The maximum atomic spin moments of 7 crystals of space group P4/mmm that contain nitrogen are shown below. They were computed with VASP 6.6.1 at the TPSS level. The geometries come from an earlier relaxation with PBE. The mean atomic mass comes from the formula alone, not from the calculations.

| crystal | max. spin moment of an atom (μB) | mean atomic mass (u) |
|---|---|---|
| V2SiN | 0.830 | 36 |
| Mn6Hg2CN | 3.252 | 76 |
| Mg2Mn6CN | 2.256 | 40 |
| ZrCrN2 | 2.796 | 43 |
| ZrTiCr2N4 | 2.557 | 37 |
| TiCrN2 | 2.421 | 32 |
| Mn6Co2CN | 2.633 | 47 |

The table shows a tendency. The higher the mean atomic mass, the larger the maximum atomic spin moment, in most cases. V2SiN and TiCrN2 are an exception. V2SiN has the higher mean atomic mass (36 u against 32 u). Yet its maximum atomic spin moment is smaller, at 0.830 μB against 2.421 μB. Of the crystals in the table, Mn6Hg2CN has the largest maximum atomic spin moment, at 3.252 μB. V2SiN has the smallest, at 0.830 μB.

Calculations of this kind do not show whether all of these crystals can be made. Some of them exist only on paper.